Below are 13 films that contain tungsten with their work function, density of states near the Fermi level and surface energy, as calculated using VASP 6.6.1 with PBEsol.

```json
[
  {"crystal": "RuWO4(010)", "crystal structure": "Cmmm", "film": "10.2 Å", "work function (eV)": 5.22, "DOS within 0.2 eV of the Fermi level (states/eV per atom)": 0.439, "surface energy (J/m²)": 1.230},
  {"crystal": "TaNbW2O8(010)", "crystal structure": "Cmm2", "film": "7.0 Å", "work function (eV)": 5.04, "DOS within 0.2 eV of the Fermi level (states/eV per atom)": 0.490, "surface energy (J/m²)": 1.367},
  {"crystal": "WP(100)", "crystal structure": "Pnma", "film": "8.5 Å", "work function (eV)": 5.00, "DOS within 0.2 eV of the Fermi level (states/eV per atom)": 0.546, "surface energy (J/m²)": 2.501},
  {"crystal": "W2C(010)", "crystal structure": "Pbcn", "film": "9.1 Å", "work function (eV)": 4.50, "DOS within 0.2 eV of the Fermi level (states/eV per atom)": 0.552, "surface energy (J/m²)": 3.502},
  {"crystal": "WMo(001)", "crystal structure": "Imma", "film": "17.8 Å", "work function (eV)": 4.79, "DOS within 0.2 eV of the Fermi level (states/eV per atom)": 0.631, "surface energy (J/m²)": 3.317},
  {"crystal": "WC(001)", "crystal structure": "Cmcm", "film": "4.5 Å", "work function (eV)": 4.61, "DOS within 0.2 eV of the Fermi level (states/eV per atom)": 0.705, "surface energy (J/m²)": 3.773},
  {"crystal": "WMo2(001)", "crystal structure": "Fmmm", "film": "19.9 Å", "work function (eV)": 4.66, "DOS within 0.2 eV of the Fermi level (states/eV per atom)": 0.714, "surface energy (J/m²)": 3.152},
  {"crystal": "TaWSi3Ge(010)", "crystal structure": "Amm2", "film": "4.6 Å", "work function (eV)": 4.51, "DOS within 0.2 eV of the Fermi level (states/eV per atom)": 0.804, "surface energy (J/m²)": 2.201},
  {"crystal": "TiNi4W(100)", "crystal structure": "C2/m", "film": "15.4 Å", "work function (eV)": 4.96, "DOS within 0.2 eV of the Fermi level (states/eV per atom)": 0.830, "surface energy (J/m²)": 2.872},
  {"crystal": "TaW2Mo(010)", "crystal structure": "Cmm2", "film": "6.8 Å", "work function (eV)": 4.84, "DOS within 0.2 eV of the Fermi level (states/eV per atom)": 0.946, "surface energy (J/m²)": 3.337},
  {"crystal": "W6Mo(110)", "crystal structure": "C2/m", "film": "4.3 Å", "work function (eV)": 4.65, "DOS within 0.2 eV of the Fermi level (states/eV per atom)": 0.970, "surface energy (J/m²)": 3.628},
  {"crystal": "W2Mo5(001)", "crystal structure": "C2/m", "film": "5.2 Å", "work function (eV)": 3.96, "DOS within 0.2 eV of the Fermi level (states/eV per atom)": 1.140, "surface energy (J/m²)": 3.689},
  {"crystal": "Ta2Co9W(0001)", "crystal structure": "R-3m", "film": "12.3 Å", "work function (eV)": 5.01, "DOS within 0.2 eV of the Fermi level (states/eV per atom)": 1.359, "surface energy (J/m²)": 3.138}
]
```

Of all entries, RuWO4(010) has the largest work function at 5.22 eV, while W2Mo5(001) has the smallest at 3.96 eV. Crystals with a larger work function mostly have a lower surface energy, though not in every case. Compare TaW2Mo(010) with TaWSi3Ge(010). The work function of TaW2Mo(010) is larger (4.84 eV against 4.51 eV), yet its surface energy (3.337 J/m²) is higher than that of TaWSi3Ge(010) (2.201 J/m²). For TaNbW2O8(010) and WP(100), work function is almost identical at 5.04 eV and 5.00 eV, whereas surface energy differs clearly, at 1.367 J/m² and 2.501 J/m².